### Calculated volume per atom and elastic constant C11 for crystals of three elements

Here we look at 10 crystals of three elements. For each one the table gives volume per atom and elastic constant C11, calculated with PBEsol using VASP.

| crystal | structure | volume per atom (Å³) | C11 (GPa) |
|---|---|---|---|
| Tl3I2Br | P4/mmm | 33.58 | 42 |
| Na2AlIn | F-43m | 22.38 | 45 |
| In2CdS4 | spinel | 22.85 | 88 |
| AlInAs2 | R3m | 25.45 | 112 |
| GeSn2S3 | P-3m1 | 22.08 | 112 |
| LiPt2S3 | R-3m | 18.59 | 115 |
| CsMoF3 | cubic perovskite | 15.68 | 150 |
| HfInAu2 | Heusler | 18.68 | 162 |
| SrRu2As2 | I4/mmm | 19.09 | 211 |
| AlFe2Co | P4/mmm | 11.33 | 265 |

Of all the crystals here, AlFe2Co has the highest elastic constant C11, with 265 GPa. The lowest elastic constant C11 is found for Tl3I2Br, with 42 GPa. Most crystals with a larger volume per atom have a lower elastic constant C11. This is a tendency, not a strict rule. The tendency does not hold everywhere. Take AlInAs2 and Na2AlIn. The volume per atom of AlInAs2 is 25.45 Å³ and that of Na2AlIn is 22.38 Å³, so AlInAs2 has the larger volume per atom. Even so, the elastic constant C11 of AlInAs2 is higher than that of Na2AlIn, 112 GPa compared with 45 GPa.